Calculated lattice parameter b, volume per atom, density and shear modulus of crystals of space group P1 that contain tellurium

For 17 crystals of space group P1 that contain tellurium, the table gives the lattice parameter b, volume per atom, density and shear modulus as obtained from PET-OMAD-S calculations carried out with UPET.

```
crystal         b (Å)  volume per atom (Å³)  density (g/cm³)  shear modulus (GPa)
Zn2CdHg7Te10    9.080                  33.1            7.323                13.46
Zn2Cd3Hg5Te10   9.067                  33.1            6.897                13.91
ZnCd3HgTe5      9.051                  33.0            6.253                14.73
GePbBi2Te5      7.606                  32.9            7.484                15.74
Mg2ZnCd2HgTe6   9.071                  32.9            5.491                13.11
Ge2SnPbBi4Te10  7.577                  32.6            7.314                16.45
GeSnBi2Te5      7.515                  32.3            7.125                17.51
Mg2ZnCdTe4      8.635                  32.2            4.753                13.62
Te5Se           7.035                  30.2            6.577                12.06
CdPb3Te2SeS     7.487                  28.5            8.009                20.04
Al2CdTe2Se2     7.173                  28.3            4.856                18.45
Sc2GeTe2Se2     6.874                  25.5            5.362                28.53
AlAgSiTeSe3     5.841                  25.3            4.955                19.53
Zn4Cd6Te3SeS6   8.278                  25.1            5.257                20.78
Zn2Cd3TeSeS3    8.204                  24.6            5.207                20.76
InAgTeSe        7.086                  23.9            7.450                23.94
Pd4Te3Se4S      6.286                  20.8            7.695                22.35
```

The shear modulus ranges from 12.06 GPa for Te5Se to 28.53 GPa for Sc2GeTe2Se2. If the crystals are compared in pairs, the one with the larger volume per atom mostly has the lower shear modulus.

ZnCd3HgTe5 and Te5Se go against this trend. ZnCd3HgTe5 has the larger volume per atom of the two (33.0 Å³ against 30.2 Å³), yet its shear modulus, 14.73 GPa, is higher than that of Te5Se, 12.06 GPa. One more exception involves Zn2Cd3Hg5Te10 and Mg2ZnCd2HgTe6. If we compare the two, the volume per atom of Zn2Cd3Hg5Te10 is larger, 33.1 Å³ against 32.9 Å³. Its shear modulus, however, is higher: 13.91 GPa for Zn2Cd3Hg5Te10 and 13.11 GPa for Mg2ZnCd2HgTe6. Averaged over the 9 crystals that contain selenium, the shear modulus is 20.72 GPa. For the remaining crystals the mean is 14.82 GPa.